## Mean nearest-neighbour distance, density of states near the Fermi level, density and formation energy for a set of crystals of space group C2/m

This table covers 13 crystals of space group C2/m. The mean nearest-neighbour distance, density of states near the Fermi level, density and formation energy shown for each were calculated with PBEsol, with VASP as the code.

```
crystal      mean nearest-neighbour distance (Å)  DOS within 0.2 eV of the Fermi level (states/eV per atom)  density (g/cm³)  formation energy (eV/atom)
BiSbS3                                    2.5106                                                      0.215            5.929                      0.1358
Al3Cu4                                    2.5295                                                      0.253            6.211                     −0.1590
CrWB8                                     1.8312                                                      0.109            6.766                     −0.2301
Nb5Se2S2                                  2.5264                                                      0.531            7.251                     −0.8964
BiSbTe3                                   2.9714                                                      0.124            7.352                     −0.0120
In4Cu                                     2.8693                                                      0.441            7.764                      0.0784
Cu3AuSn4                                  2.5916                                                      0.316            9.245                     −0.1072
ZrHf2TiN4                                 2.1957                                                      0.361           10.401                     −1.9485
CuAu3Sn4                                  2.7110                                                      0.324           10.931                     −0.1825
Cu3Ir                                     2.5605                                                      0.678           13.013                      0.1033
Ta2Co3RhRu2                               2.6325                                                      1.001           13.400                     −0.2445
Ni2PdPt                                   2.5831                                                      1.500           13.536                      0.0019
ZrW3N4                                    2.1148                                                      0.485           13.734                     −0.5134
```

There is a tendency for a higher density of states near the Fermi level to come with a higher density, with some exceptions. For Nb5Se2S2 against CuAu3Sn4 it works the other way: the higher density of states near the Fermi level belongs to Nb5Se2S2 (0.531 states/eV per atom against 0.324 states/eV per atom), but the density of Nb5Se2S2 is lower (7.251 g/cm³ against 10.931 g/cm³).